PBEsol calculations with Quantum ESPRESSO were performed for 16 crystals of three elements, and the resulting elastic constant C11 and shear modulus are given in the table.

```
crystal   structure  C11 (GPa)  shear modulus (GPa)
ZrHfO4       I4_1/a      490.4                77.83
LiAl2Ir     Heusler      186.7                67.43
ScInNi2     Heusler      183.9                58.26
HfAlNi2     Heusler      235.1                51.12
NaCdO2       P4/mmm      149.0                42.87
Al2TeC        P-4m2      154.8                41.36
GaAlAs2       P-4m2      133.9                41.23
GaCuSe2       I-42d       97.6                30.75
BaPb2S3       P-3m1       90.6                28.85
GaCuTe2       I-42d       80.6                26.46
Sr3AsCl3      Pm-3m       86.2                22.36
PbClF        P4/nmm       88.1                21.23
PbBrF        P4/nmm       80.4                18.84
Rb3TaO8       I-42m       76.3                14.70
Mg2TeSe       I-42d       51.8                13.20
Tl3SbSe3        R3m       36.9                 8.81
```

A higher shear modulus is generally accompanied by a higher elastic constant C11, although the trend is not strict. One counterexample is found in GaCuTe2, whose shear modulus is higher than that of PbClF (26.46 GPa against 21.23 GPa) while its elastic constant C11 is lower (80.6 GPa against 88.1 GPa). With 77.83 GPa, the shear modulus of ZrHfO4 is the highest in the set. The lowest shear modulus, 8.81 GPa, is calculated for Tl3SbSe3. Averaged over the 3 crystals that contain selenium, the shear modulus amounts to 17.59 GPa. The average over the rest of the table is 39.43 GPa.